**Table of volumes per atom for crystals with the cubic perovskite structure**

Calculations with PBE in VASP gave the volumes per atom shown here for 12 crystals with the cubic perovskite structure. The mean atomic mass is not a calculated result. It follows from the chemical formula.

| crystal | mean atomic mass (u) | volume per atom (Å³) |
|---|---|---|
| CrSbC3 | 42.0 | 11.93 |
| KSbF3 | 43.6 | 20.38 |
| RbCdF3 | 51.0 | 18.24 |
| TlSnH3 | 65.2 | 15.02 |
| RbCrBr3 | 75.4 | 31.27 |
| BaWF3 | 75.6 | 17.08 |
| PdPtS3 | 79.5 | 20.74 |
| CrPtSe3 | 96.8 | 24.66 |
| YTaSe3 | 101.4 | 25.19 |
| NaCdI3 | 103.2 | 42.39 |
| SmAuSe3 | 116.8 | 25.98 |
| GaInPb3 | 161.2 | 40.15 |

A larger volume per atom mostly goes with a higher mean atomic mass in this set. The tendency does not hold in every case. Compare RbCrBr3 and CrPtSe3: the former has the larger volume per atom (31.27 Å³ against 24.66 Å³), but its mean atomic mass is lower (75.4 u against 96.8 u). The volume per atom is largest for NaCdI3 (42.39 Å³) and smallest for CrSbC3 (11.93 Å³).